Net spin moment per atom outside the frozen 4f shells and band gap on the k-point mesh for crystals that contain manganese

The table lists the net spin moment per atom outside the frozen 4f shells and band gap on the k-point mesh of 6 crystals that contain manganese, calculated with r2SCAN in VASP 6.6.1. The crystal structures were relaxed beforehand with PBE+U. Zero stands for any gap under 0.1 eV. Mean atomic masses follow from the formulas, not from the calculations.

| crystal | net moment per atom, without frozen 4f (μB) | mean atomic mass (u) | gap on the k-point mesh (eV) |
|---|---|---|---|
| Ho2MnO4 (Cmce) | 0.00 | 64 | 1.15 |
| Sm2MnRhO6 (P2_1/c) | 0.40 | 55 | 0.40 |
| Tb2MnCrO6 (P2_1/c) | 0.70 | 52 | 0.50 |
| Tb2VMnO6 (P2_1/c) | 0.00 | 52 | 0.47 |
| KErMnO4 (P4/nmm) | 0.43 | 46 | 0.25 |
| ErMn3Ni4O12 (Im-3) | 0.80 | 38 | 0.00 |

Crystals with a higher mean atomic mass mostly have a larger band gap on the k-point mesh. Sm2MnRhO6 and Tb2MnCrO6 run against the tendency. Sm2MnRhO6 has the higher mean atomic mass, 55 u against 52 u, yet the smaller band gap on the k-point mesh, 0.40 eV against 0.50 eV.